Table of maximum shift of a host atom and outward shift of the neighbours for point defects in crystals that contain phosphorus

We computed the maximum shift of a host atom and outward shift of the neighbours of 9 point defects in crystals that contain phosphorus with PET-OMat-S in UPET. The values are listed below.

```
crystal,crystal structure,defect,max. shift of a host atom (Å),mean outward shift of neighbours (Å)
Al3P2N,P3m1,"Al vacancy (next to 3 N and 1 P), cell of 23 atoms",0.4,0.230
AlGa4P5,Imm2,"Al-on-P antisite (next to 4 Ga), cell of 30 atoms",0.1,0.114
Sc2AsPO8,I-4m2,"Sc vacancy (site 1 of 2), cell of 35 atoms",0.1,0.105
GaInAsP,Cm,"P vacancy (next to 4 Ga), cell of 35 atoms",0.7,0.083
BaCd2P2,P-3m1,"Cd vacancy, cell of 29 atoms",0.2,0.079
Ta2Nb4AsP5,Cm,"P vacancy (site 2 of 5), cell of 35 atoms",0.1,0.011
WMoAsP3,Cm,"Mo vacancy, cell of 35 atoms",0.1,-0.028
In2SbP,R3m,"Sb vacancy, cell of 27 atoms",0.6,-0.288
K4HgP2,R-3m,"P vacancy, cell of 27 atoms",0.3,-0.339
```

No clear trend links the maximum shift of a host atom to the outward shift of the neighbours in this table. At the two ends of the range in outward shift of the neighbours are the Al vacancy in Al3P2N, with 0.230 Å, and the P vacancy in K4HgP2, with -0.339 Å.